The table collects the calculated band gap and volume per atom of 6 crystals with the half-Heusler structure that contain selenium, obtained with PBE as implemented in VASP 6.6.1. The mean atomic mass is not a result of the calculations but follows directly from the chemical formula.

```
crystal,band gap (eV),volume per atom (Å³),mean atomic mass (u)
NaLiSe,2.511,22.810,36
RbLiSe,2.047,33.689,57
KNaSe,2.015,33.096,47
RbNaSe,1.788,36.666,62
RbAgSe,0.402,32.297,91
RbCuSe,0.000,30.072,76
```

An inverse relation between band gap and mean atomic mass is seen: the crystals with a larger band gap mostly show a lower mean atomic mass. Counter to the trend, RbLiSe shows a mean atomic mass of 57 u, which is higher than the 47 u found for KNaSe, even though RbLiSe has the larger band gap (2.047 eV against 2.015 eV). The largest band gap in the table is found for NaLiSe (2.511 eV), and the smallest band gap for RbCuSe (0.000 eV).